Using MACE-MPA-0 in MACE 0.3.16, we calculated the density, maximum zone-centre phonon frequency without LO shift, volume per atom and minimum optical phonon frequency of 10 crystals that contain aluminium, and the results are listed below.

```
crystal            density (g/cm³)  max. phonon at Γ, no LO shift (cm⁻¹)  volume per atom (Å³)  min. optical phonon at Γ (cm⁻¹)
La2AlBiO6 (P-6m2)              6.3                                858.67                 16.04                             −217
AlBi3O6 (Cm)                   8.3                                615.44                 15.01                             −130
CsAlSO (Pmm2)                  3.8                                502.54                 22.94                               37
Al2Ga2Sb3P (R3m)               4.4                                401.43                 27.59                               42
AlGaInAs3 (P3m1)               4.7                                334.41                 25.58                               45
TiAl2Co (R3m)                  4.6                                266.93                 14.45                               69
ScZnAlC2 (P-4m2)               4.0                                576.10                 13.55                               71
Al8Cu3Ir (C2)                  5.5                                331.16                 15.16                               86
ZrAl5C6 (C2/m)                 3.9                                648.45                 10.60                              105
Al3CoRh (P3m1)                 5.5                                327.32                 14.72                              168
```

For density, the extremes are AlBi3O6 (8.3 g/cm³), with the highest value, and CsAlSO (3.8 g/cm³), with the lowest value. Knowing the density of a crystal in this set tells you little about its minimum optical phonon frequency. Splitting the table, the 3 entries that contain oxygen come out at a mean density of 6.1 g/cm³, compared with 4.7 g/cm³ for the remainder.

Negative values in the phonon frequency table are imaginary frequencies. Where they appear, the structure is not stable as given.